Calculations with PBEsol in the unnamed code provided the surface energy, minimum direct gap and ionisation energy for the 8 films with (001) faces that contain antimony in the following table.

```
crystal        crystal structure    film  surface energy (J/m²)  minimum direct gap (eV)  ionisation energy (eV)
PtSbAs(001)                P2_13   6.2 Å                    1.0                     0.36                    4.85
Li9Bi2Sb(001)               Immm  14.0 Å                    0.6                     0.82                    3.88
NaSb(001)                 P2_1/c  11.0 Å                    0.2                     0.95                    3.49
ZnSb(001)                   Pbca   4.0 Å                    0.5                     1.13                    4.47
Na3SbSe4(001)              I-43m  11.1 Å                    0.2                     1.22                    5.72
InSb(001)                   Pa-3   4.0 Å                    0.3                     1.40                    5.13
LaSbO4(001)                 Pbcn   7.7 Å                    1.2                     2.23                    6.33
KNa2SbS4(001)              I-42m   7.8 Å                    0.2                     2.36                    6.22
```

Crystals with a higher ionisation energy mostly have a larger minimum direct gap as well. For PtSbAs(001) and NaSb(001), the tendency is reversed. Although PtSbAs(001) has the higher ionisation energy (4.85 eV against 3.49 eV), its minimum direct gap of 0.36 eV is smaller than that of NaSb(001), 0.95 eV. Among these crystals, the largest minimum direct gap belongs to KNa2SbS4(001), at 2.36 eV, and the smallest to PtSbAs(001), at 0.36 eV.